Calculated density and volume per atom for 20 crystals of space group Immm (PBE, CP2K 2026.2). The mean atomic mass is not a calculated result but follows from the formula.

| crystal | mean atomic mass (u) | density (g/cm³) | volume per atom (Å³) |
|---|---|---|---|
| Zr2ZnNiGe2 | 75.30 | 7.5 | 16.753 |
| Ti3Mo2N5 | 40.55 | 6.8 | 9.835 |
| AlW3 | 144.63 | 15.3 | 15.709 |
| NbPS | 51.98 | 5.3 | 16.368 |
| Li9BiSb2 | 42.91 | 3.9 | 18.413 |
| SiGe3O8 | 31.16 | 5.5 | 9.444 |
| Ta2NbV2C5 | 61.67 | 9.8 | 10.446 |
| Ti2NbWO8 | 41.71 | 6.2 | 11.176 |
| CaMg3H8 | 10.09 | 1.5 | 11.236 |
| NaLi2F3 | 15.64 | 2.5 | 10.204 |
| La3Mo2N3O4 | 59.55 | 7.1 | 13.894 |
| Sc3In2N5 | 43.45 | 5.9 | 12.200 |
| Al8Ni2Cu4IrRu | 55.04 | 7.0 | 13.108 |
| Cd2CuO3 | 56.06 | 7.3 | 12.740 |
| ZrNbSi2 | 60.08 | 5.8 | 17.130 |
| Hf2SN2 | 83.41 | 8.4 | 16.565 |
| Sr2PdO3 | 54.94 | 5.8 | 15.778 |
| AlMo3 | 78.71 | 8.3 | 15.659 |
| Ni2IrSi6 | 53.12 | 6.3 | 14.069 |
| WMo3 | 117.92 | 12.4 | 15.825 |

Where the density is higher, the mean atomic mass tends to be higher as well. Ti3Mo2N5 goes against this: its density is higher than that of ZrNbSi2 (6.8 g/cm³ against 5.8 g/cm³), yet its mean atomic mass of 40.55 u is lower than the 60.08 u of ZrNbSi2. Density is mean atomic mass over volume per atom. The atoms of ZrNbSi2 are heavier than those of Ti3Mo2N5, but they occupy 17.130 Å³ each against 9.835 Å³, and that is why ZrNbSi2 comes out less dense. Taking only the 3 crystals that contain tungsten gives a mean density of 11.3 g/cm³. All other entries give 6.2 g/cm³.